Crystals that contain palladium, with computed Grüneisen parameter, maximum zone-centre phonon frequency without LO shift and entropy at 298 K

For 8 crystals that contain palladium, the Grüneisen parameter, maximum zone-centre phonon frequency without LO shift and entropy at 298 K were calculated with PET-OMAD-S, using UPET 0.3.1, and the results are collected in the following table.

| crystal | Grüneisen parameter at 300 K | max. phonon at Γ, no LO shift (cm⁻¹) | entropy at 298 K (J/(K·mol of atoms)) |
|---|---|---|---|
| LuPd2Si2 (I4/mmm) | 2.24 | 475 | 33.69 |
| LiIn2Pd (Heusler) | 2.10 | 309 | 37.94 |
| AlPd (P2_13) | 2.05 | 334 | 28.85 |
| YPdBi (half-Heusler) | 1.82 | 162 | 40.92 |
| ZrPdSi (Pnma) | 1.76 | 357 | 28.16 |
| LiPd (WC type) | 1.35 | 410 | 27.39 |
| CoPdO2 (R-3m) | 1.29 | 690 | 16.22 |
| PdAsSe (P2_13) | 1.28 | 222 | 34.73 |

The entropy at 298 K and the maximum zone-centre phonon frequency without LO shift are seen to move in opposite directions in most cases, so that crystals with a higher entropy at 298 K tend to show a lower maximum zone-centre phonon frequency without LO shift. An exception to this is found in LuPd2Si2 and ZrPdSi. The entropy at 298 K of LuPd2Si2 is higher (33.69 J/(K·mol of atoms) against 28.16 J/(K·mol of atoms)), yet its maximum zone-centre phonon frequency without LO shift is higher, at 475 cm⁻¹ compared with 357 cm⁻¹. At one end of the range lies CoPdO2, whose maximum zone-centre phonon frequency without LO shift of 690 cm⁻¹ is the highest in the table. At the other end lies YPdBi, with 162 cm⁻¹.